The table below lists the Debye temperature, elastic constant C44 and longitudinal speed of sound of 15 crystals that contain oxygen. All values were calculated with MACE-MPA-0 in MACE.

| crystal | structure | elastic Debye temperature (K) | C44 (GPa) | longitudinal speed of sound (km/s) |
|---|---|---|---|---|
| NaBiO2 | R-3m | 279.1 | 22.3 | 3.826 |
| Sn2SO3 | R-3m | 330.4 | 36.7 | 4.609 |
| Al4Bi3AsO12 | R3m | 333.2 | 20.1 | 4.756 |
| LiTiSnSbO6 | R3 | 384.3 | 39.7 | 5.118 |
| AlInCd2O5 | P6_3/mmc | 331.8 | 23.1 | 5.350 |
| CaCdO2 | P4/mmm | 439.4 | 54.1 | 5.689 |
| GaCuSn2O6 | R3 | 408.3 | 37.7 | 5.747 |
| BaSr2Ta3O9 | P4/mmm | 415.3 | 51.2 | 5.777 |
| YGaO3 | R3c | 473.3 | 58.1 | 5.905 |
| TaO2 | Pa-3 | 377.9 | 54.9 | 5.970 |
| Sr2MgNb2PbO9 | P-3m1 | 470.7 | 66.0 | 6.064 |
| AlBiO3 | cubic perovskite | 517.1 | 124.7 | 6.234 |
| ScIn3O6 | R32 | 457.4 | 63.1 | 6.248 |
| La2AlGaO6 | P4/mmm | 586.6 | 118.4 | 7.096 |
| MgZrAl2O6 | P4/mmm | 804.6 | 113.5 | 8.863 |

Looking down the table, one sees that the longitudinal speed of sound mostly follows the elastic constant C44: crystals with a higher elastic constant C44 usually have a higher longitudinal speed of sound. A comparison of AlBiO3 with MgZrAl2O6 runs against this tendency: AlBiO3 has a higher elastic constant C44 (124.7 GPa against 113.5 GPa), and yet its longitudinal speed of sound, 6.234 km/s, is lower than the 8.863 km/s of MgZrAl2O6. The mean elastic constant C44 is 80.0 GPa for the 5 crystals that contain aluminium and 48.4 GPa for all other entries.